## Results for point defects in crystals that contain palladium: distance to the site's neighbours, change in volume per atom and density of states near the Fermi level

Listed in the table are the distance to the site's neighbours, change in volume per atom and density of states near the Fermi level of 13 point defects in crystals that contain palladium, computed with PBEsol using the unnamed code.

| crystal | crystal structure | defect | mean distance to neighbours (Å) | change in volume (%) | DOS within 0.4 eV of the Fermi level (states/eV per atom) |
|---|---|---|---|---|---|
| PdPt3Si3Ge | Pm | As-doped, cell of 32 atoms | 2.70 | 1.0 | 0.27 |
| ZrPd7As2 | I4/mmm | W-doped, cell of 50 atoms | 2.76 | -0.4 | 0.50 |
| TiPd3 | P6_3/mmc | Co-doped, cell of 48 atoms | 2.68 | -0.6 | 0.35 |
| Pd | fcc | Zr-doped, cell of 27 atoms | 2.75 | 1.2 | 1.43 |
| PdPtTe4 | P2/m | Co-doped, cell of 24 atoms | 2.54 | -1.3 | 0.42 |
| Co2PdSi6 | P-3m1 | Mo-doped, cell of 36 atoms | 2.52 | 0.2 | 0.30 |
| AlPd | P2_13 | Cd-doped, cell of 32 atoms | 2.71 | 1.3 | 0.30 |
| Ti2Pd | I4/mmm | Ag-doped, cell of 27 atoms | 2.74 | 0.8 | 0.78 |
| PdPtSiGe | P2_1/m | Ga-doped, cell of 32 atoms | 2.66 | -0.3 | 0.26 |
| Pd2SiGe | Pmc2_1 | Ga-doped, cell of 32 atoms | 2.66 | 0.3 | 0.26 |
| Mg2Pd3Si | R-3m | Ge-doped, cell of 24 atoms | 2.50 | 0.9 | 0.26 |
| MnInPd2Rh2 | Pm | 12.5% Au | 2.77 | 0.7 | 0.87 |
| PdPt3Si2Ge2 | Pm | Al-doped, cell of 32 atoms | 2.65 | 0.1 | 0.25 |

Of all the crystals in the table, MnInPd2Rh2 with 12.5% Au has the largest distance to the site's neighbours, at 2.77 Å, and Ge-doped Mg2Pd3Si the smallest distance to the site's neighbours, at 2.50 Å. Crystals with a higher density of states near the Fermi level tend to have a larger distance to the site's neighbours as well, although the trend is not strict. Not every pair follows this pattern. Compare Co-doped PdPtTe4 and As-doped PdPt3Si3Ge: Co-doped PdPtTe4 has the higher density of states near the Fermi level, 0.42 states/eV per atom to 0.27 states/eV per atom, and still its distance to the site's neighbours, 2.54 Å, is smaller than the 2.70 Å of As-doped PdPt3Si3Ge. The 6 crystals that contain silicon have a mean distance to the site's neighbours of 2.62 Å, while the rest average 2.71 Å.